## Gap between filled and empty levels, maximum atomic spin moment and defect formation energy of point defects in crystals that contain scandium

Calculated gap between filled and empty levels, maximum atomic spin moment and defect formation energy for 9 point defects in crystals that contain scandium. Method r2SCAN, program VASP.

| crystal | crystal structure | defect | gap between filled and empty levels (eV) | max. spin moment of an atom (μB) | defect formation energy (eV) |
|---|---|---|---|---|---|
| Sc2Si2O7 | C2/m | Sc vacancy, cell of 32 atoms | 0.416 | 0.57 | 15.136 |
| YScO3 | P2_1/m | Y vacancy, cell of 29 atoms | 0.671 | 0.41 | 12.968 |
| Sc2AlGaO6 | R3 | Sc vacancy (site 1 of 2), cell of 39 atoms | 0.325 | 0.58 | 13.310 |
| ScPtSb | half-Heusler | Sc-on-Sb antisite, cell of 24 atoms | 0.000 | 0.26 | 1.699 |
| ScInO3 | R3m | Sc vacancy, cell of 34 atoms | 0.000 | 0.65 | 13.954 |
| ScF3 | ReO3 type | H interstitial, cell of 33 atoms | 4.857 | 0.38 | 2.266 |
| ScAlN2 | Pna2_1 | N vacancy (site 1 of 2), cell of 31 atoms | 0.421 | 0.20 | 4.954 |
| SrSc2O4 | Cmcm | Sc vacancy, cell of 41 atoms | 0.000 | 0.69 | 13.357 |
| BaSc2Se4O12 | P-1 | Sc interstitial, cell of 39 atoms | 0.653 | 0.34 | -2.829 |

The Sc vacancy in SrSc2O4 has the largest maximum atomic spin moment in the table, 0.69 μB. The N vacancy in ScAlN2 has the smallest, 0.20 μB. Crystals with a higher defect formation energy mostly have a larger maximum atomic spin moment as well.

The Sc vacancy in Sc2Si2O7 and the Sc vacancy in SrSc2O4 go against the trend. Defect formation energy: 15.136 eV and 13.357 eV. Maximum atomic spin moment: 0.57 μB and 0.69 μB, so the maximum atomic spin moment of the Sc vacancy in Sc2Si2O7 is smaller. One more deviation concerns the N vacancy in ScAlN2 and the Sc interstitial in BaSc2Se4O12. Of the two, the N vacancy in ScAlN2 has the higher defect formation energy, 4.954 eV to -2.829 eV. Its maximum atomic spin moment (0.20 μB) is nevertheless smaller than that of the Sc interstitial in BaSc2Se4O12 (0.34 μB). Averaged over the 6 crystals that contain oxygen, the maximum atomic spin moment is 0.54 μB. Over the rest it is 0.28 μB. The defects are neutral. Their energies refer to atoms exchanged with the pure elements.